## Films with (10-10) faces: electron affinity and ionisation energy

Below are LAK results for 12 films with (10-10) faces. The calculations were run in VASP and give the electron affinity and ionisation energy of each crystal. The geometries used here come from an earlier relaxation with PBEsol.

```
crystal,crystal structure,film,electron affinity (eV),ionisation energy (eV)
MgO(10-10),wurtzite,5.7 Å,2.52,5.894
Na3Bi(10-10),P6_3/mmc,4.7 Å,2.55,2.766
MgTe(10-10),P6_3mc,3.9 Å,2.65,6.005
AlN(10-10),wurtzite,10.8 Å,2.75,5.877
Ge(10-10),P6_3/mmc,"13.8 Å, H-capped",3.35,4.363
ZnSe(10-10),wurtzite,13.8 Å,3.46,5.972
AlSb(10-10),wurtzite,15.0 Å,3.63,4.973
AlP(10-10),wurtzite,13.4 Å,3.71,6.103
GaN(10-10),wurtzite,11.0 Å,3.77,5.915
PbSnS2(10-10),R-3m,4.8 Å,3.79,4.922
Sn3Se2S(10-10),P-3m1,7.2 Å,4.04,5.058
InAs(10-10),wurtzite,14.9 Å,4.14,5.130
```

Of all crystals listed, InAs(10-10) has the largest electron affinity (4.14 eV). MgO(10-10) has the smallest electron affinity (2.52 eV). Within this set, the ionisation energy does not follow the electron affinity in any evident way.